We calculated transverse speed of sound, elastic constant C11, elastic constant C12 and minimum direct gap for 12 crystals that contain mercury with r2SCAN in GPAW 26.7.0, and the results are collected in the table below.

| crystal | transverse speed of sound (km/s) | C11 (GPa) | C12 (GPa) | minimum direct gap (eV) |
|---|---|---|---|---|
| HgSe (P3_121) | 1.131 | 27 | 5.1 | 1.316 |
| HgSe (P3_221) | 1.178 | 31 | 6.1 | 1.185 |
| HgCdTe2 (P3m1) | 1.433 | 60 | 33.7 | 0.266 |
| HgCdSe2 (P3m1) | 1.438 | 71 | 44.4 | 0.168 |
| HgCdTe2 (P6_3mc) | 1.444 | 61 | 33.6 | 0.266 |
| Cd2HgTe2Se (I-4m2) | 1.504 | 68 | 26.2 | 0.419 |
| HgZnTe2 (P3m1) | 1.625 | 66 | 32.9 | 0.479 |
| HgZnTe2 (P6_3mc) | 1.637 | 67 | 32.9 | 0.476 |
| MgCdHgSe3 (P3m1) | 1.639 | 76 | 40.7 | 0.716 |
| HgZnTe2 (P-4m2) | 1.655 | 74 | 22.5 | 0.553 |
| ZnHgSe2 (P3m1) | 1.683 | 77 | 42.3 | 0.309 |
| Zn2HgTe2Se (I-4m2) | 1.812 | 84 | 25.2 | 0.684 |

In most cases a higher transverse speed of sound goes along with a higher elastic constant C11. Compare HgZnTe2 (P3m1) with HgCdSe2: HgZnTe2 (P3m1) has the higher transverse speed of sound, 1.625 km/s against 1.438 km/s, and still its elastic constant C11 is lower, 66 GPa against 71 GPa. For elastic constant C11, the range runs from 27 GPa for HgSe (P3_121) up to 84 GPa for Zn2HgTe2Se. The 5 crystals that contain zinc have a mean elastic constant C11 of 74 GPa, against 56 GPa for the rest.